Density and Poisson's ratio across crystals that contain gallium

The table lists density and Poisson's ratio for 9 crystals that contain gallium, calculated at the PET-MAD-S 1.6+D3(BJ) level with UPET.

```json
[
  {"crystal": "GaBP2", "structure": "R3m", "density (g/cm³)": 3.814, "Poisson's ratio": 0.21},
  {"crystal": "Ga2Se5", "structure": "C2/m", "density (g/cm³)": 5.103, "Poisson's ratio": 0.22},
  {"crystal": "Ga6Te4SeS", "structure": "Cm", "density (g/cm³)": 5.028, "Poisson's ratio": 0.23},
  {"crystal": "AlGa4Sb3AsP", "structure": "Cm", "density (g/cm³)": 5.090, "Poisson's ratio": 0.25},
  {"crystal": "GaSe", "structure": "R3m", "density (g/cm³)": 5.062, "Poisson's ratio": 0.25},
  {"crystal": "Al4GaAs5", "structure": "Imm2", "density (g/cm³)": 4.065, "Poisson's ratio": 0.26},
  {"crystal": "Ga2In2TeSe3", "structure": "P3m1", "density (g/cm³)": 5.371, "Poisson's ratio": 0.26},
  {"crystal": "Al2Ga3InN6", "structure": "P1", "density (g/cm³)": 5.532, "Poisson's ratio": 0.27},
  {"crystal": "GaIn3Se4", "structure": "Pm", "density (g/cm³)": 5.424, "Poisson's ratio": 0.27}
]
```

A mean Poisson's ratio of 0.27 holds for the 3 crystals that contain indium, compared with 0.24 for the others. Where the Poisson's ratio is higher, the density is usually higher too. An exception is Al4GaAs5: its Poisson's ratio is higher than that of Ga2Se5 (0.26 against 0.22), yet its density is lower (4.065 g/cm³ against 5.103 g/cm³).